### Crystals of space group Cm: minimum direct gap, mean nearest-neighbour distance and density

Calculated minimum direct gap, mean nearest-neighbour distance and density of 7 crystals of space group Cm are given below. Method: PBE. Program: unnamed code.

| crystal | minimum direct gap (eV) | mean nearest-neighbour distance (Å) | density (g/cm³) |
|---|---|---|---|
| Mg2ZnCdS4 | 2.24 | 2.4232 | 3.19 |
| Al2B3P2N3 | 1.57 | 1.7186 | 3.09 |
| Mg2ZnCdSe4 | 1.52 | 2.5493 | 4.21 |
| Mg2ZnCdTe4 | 1.34 | 2.7548 | 4.55 |
| ZnCd3Se2S2 | 0.75 | 2.5072 | 4.95 |
| Cd5Se2S3 | 0.74 | 2.5889 | 4.94 |
| LaYTa2S8 | 0.64 | 2.4553 | 4.90 |

Minimum direct gap: maximum 2.24 eV (Mg2ZnCdS4), minimum 0.64 eV (LaYTa2S8). Crystals with a higher density mostly have a smaller minimum direct gap.

ZnCd3Se2S2 and LaYTa2S8 depart from this. The density of ZnCd3Se2S2 is higher (4.95 g/cm³ against 4.90 g/cm³), but its minimum direct gap is larger (0.75 eV against 0.64 eV). The mean minimum direct gap is 1.70 eV among the 3 crystals that contain magnesium and 0.93 eV among the others. With only one element changing down its group, the minimum direct gap drops at each step (Mg2ZnCdS4 2.24 eV, Mg2ZnCdSe4 1.52 eV, Mg2ZnCdTe4 1.34 eV).